## Table of elastic constant C33 and elastic constant C12 for crystals of space group I4mm

For 11 crystals of space group I4mm I have put together the elastic constant C33 and elastic constant C12 below. None of these numbers are measured. They come from PET-OMat-S calculations run in UPET 0.3.1.

```json
[
  {"crystal": "NaLiGaH2", "C33 (GPa)": 43.3, "C12 (GPa)": 15.13},
  {"crystal": "BaNi2SiGe", "C33 (GPa)": 56.8, "C12 (GPa)": 16.58},
  {"crystal": "BaGa3Cu", "C33 (GPa)": 74.9, "C12 (GPa)": 24.58},
  {"crystal": "LaGa3Rh", "C33 (GPa)": 123.3, "C12 (GPa)": 45.37},
  {"crystal": "Cu2AgAuSn2", "C33 (GPa)": 128.8, "C12 (GPa)": 57.48},
  {"crystal": "TiCoNiSi6", "C33 (GPa)": 214.0, "C12 (GPa)": 78.34},
  {"crystal": "Co3Ni2Cu2", "C33 (GPa)": 231.4, "C12 (GPa)": 68.52},
  {"crystal": "WMo3Si4Ge4", "C33 (GPa)": 377.4, "C12 (GPa)": 51.34},
  {"crystal": "TaNbWSi6", "C33 (GPa)": 407.4, "C12 (GPa)": 158.45},
  {"crystal": "HfTaNbN3", "C33 (GPa)": 458.6, "C12 (GPa)": 295.86},
  {"crystal": "Zr2NbCN2", "C33 (GPa)": 473.5, "C12 (GPa)": 192.41}
]
```

As a rough guide, the crystals whose elastic constant C33 is higher are mostly also the ones whose elastic constant C12 is higher. The tendency does not hold for WMo3Si4Ge4 and TiCoNiSi6. Although WMo3Si4Ge4 has a higher elastic constant C33 (377.4 GPa against 214.0 GPa), its elastic constant C12 (51.34 GPa) is lower than that of TiCoNiSi6 (78.34 GPa). The elastic constant C12 ranges from 15.13 GPa for NaLiGaH2 up to 295.86 GPa for HfTaNbN3.